Results for crystals that contain tin: density and mean nearest-neighbour distance

The density and mean nearest-neighbour distance of 9 crystals that contain tin were computed in MACE at the MACE-MPA-0 level and are listed here.

| crystal | density (g/cm³) | mean nearest-neighbour distance (Å) |
|---|---|---|
| ZrSnS4 (P-4m2) | 4.21 | 2.523 |
| Cr2SnPbO8 (Immm) | 6.54 | 1.979 |
| Ca2ZrSnO6 (Amm2) | 4.26 | 2.077 |
| Si2SnC (R3m) | 4.22 | 2.092 |
| HfSnS4 (Pc) | 5.73 | 2.554 |
| HfSiSn2O8 (Pm) | 6.94 | 1.954 |
| SnPSe3 (P2_1/c) | 4.62 | 2.356 |
| SnBi4 (I4/mmm) | 10.16 | 3.366 |
| Si3Sn (P2_1/m) | 3.57 | 2.436 |

No clear link between the mean nearest-neighbour distance and the density appears in these data. The highest density in the table belongs to SnBi4, at 10.16 g/cm³, and the lowest to Si3Sn, at 3.57 g/cm³.